# Crystals that contain sodium: formation energy, band gap and Poisson's ratio

Values of formation energy, band gap and Poisson's ratio for 15 crystals that contain sodium follow. They were calculated with LDA in GPAW.

| crystal | formation energy (eV/atom) | band gap (eV) | Poisson's ratio |
|---|---|---|---|
| NaLi2As (Heusler) | -0.64 | 1.02 | 0.1979 |
| NaLi2P (Heusler) | -0.61 | 1.30 | 0.2014 |
| NaCaP (P-62m) | -0.86 | 1.26 | 0.2105 |
| Na2LiY3S6 (C2/m) | -2.00 | 1.95 | 0.2372 |
| NaLiSe (P4/nmm) | -1.20 | 2.49 | 0.2395 |
| NaF (rock salt) | -2.88 | 6.40 | 0.2517 |
| Na2Se (antifluorite) | -1.07 | 2.03 | 0.2578 |
| NaYF4 (R-3m) | -3.89 | 6.81 | 0.2586 |
| NaGe2 (CdI2 type) | -0.03 | 0.00 | 0.2893 |
| NaInF4 (R-3m) | -2.79 | 4.29 | 0.3161 |
| BaNaAs (P-6m2) | -0.75 | 0.00 | 0.3176 |
| NaTlF4 (R-3m) | -2.36 | 2.75 | 0.3278 |
| NaF (P6_3/mmc) | -2.81 | 5.54 | 0.3680 |
| NaAuSe (P6_3/mmc) | -0.53 | 0.00 | 0.3771 |
| NaF (zinc blende) | -2.73 | 5.49 | 0.4321 |

The Poisson's ratio is highest for NaF (zinc blende) (0.4321) and lowest for NaLi2As (0.1979). No clear link between Poisson's ratio and formation energy appears in these data.